Computed formation energy, bulk modulus and Young's modulus for a set of crystals of space group P4/mmm

The formation energy, bulk modulus and Young's modulus in this table belong to 12 crystals of space group P4/mmm and result from calculations with PET-MAD-S 1.6 in UPET. Note the difference in origin: the calculations give the other values, while the formula gives the mean atomic mass.

```
crystal    formation energy (eV/atom)  bulk modulus (GPa)  Young's modulus (GPa)  mean atomic mass (u)
Cs3Rb2Cl5                     -2.2429                18.1                   25.9                  74.7
Mg4SiGe                       -0.2826                57.8                  112.2                  33.0
Y2Sc5GaN8                     -1.8305               178.6                  326.0                  36.5
TiAl2W                        -0.2101               147.1                  178.1                  71.4
Li5GaTeN2                     -0.5760                38.3                   60.3                  28.9
Y2PCl3                        -2.1066                58.5                   81.6                  52.5
Sc2PBr                        -1.0597                81.9                   53.0                  50.2
Ba2SbI                        -1.6765                28.2                   38.6                 130.8
HfNbC2                        -0.9135               252.1                  431.7                  73.9
HfTiN2                        -1.9296               235.7                  350.9                  63.6
Zn4Sb2S                        0.0644                61.2                   64.8                  76.7
GeSnTe2                       -0.1180                40.6                   62.6                 111.6
```

The formation energy ranges from -2.2429 eV/atom for Cs3Rb2Cl5 up to 0.0644 eV/atom for Zn4Sb2S. In this table the mean atomic mass does not follow the formation energy in any clear way.